The table below lists the electron affinity, surface energy and ionisation energy of 7 films that contain oxygen, calculated with PBEsol in VASP.

| crystal | crystal structure | film | electron affinity (eV) | surface energy (J/m²) | ionisation energy (eV) |
|---|---|---|---|---|---|
| Na2GaCoO4(010) | C2/m | 5.9 Å | 3.4 | 1.481 | 3.5 |
| MgZr2O5(001) | Cmcm | 5.2 Å | 2.0 | 1.691 | 5.5 |
| SrTaNO2(010) | Pmc2_1 | 23.0 Å | 4.2 | 1.859 | 5.6 |
| MgZn2CdO4(11-20) | P3m1 | 6.6 Å | 4.4 | 0.952 | 5.7 |
| ZnCdO2(010) | Pmn2_1 | 6.1 Å | 5.7 | 2.111 | 5.7 |
| TiO2(001) | C2/m | 18.8 Å | 4.5 | 0.557 | 7.0 |
| GeO2(100) | rutile | 11.1 Å | 6.3 | 1.068 | 8.3 |

With 8.3 eV, the ionisation energy of GeO2(100) is the highest in the table. That of Na2GaCoO4(010), 3.5 eV, is the lowest. The electron affinity and the ionisation energy tend to rise together: where the electron affinity is larger, the ionisation energy is mostly higher too. Na2GaCoO4(010) and MgZr2O5(001) run against this tendency. Na2GaCoO4(010) has the larger electron affinity of the two (3.4 eV and 2.0 eV), while its ionisation energy is lower (3.5 eV and 5.5 eV).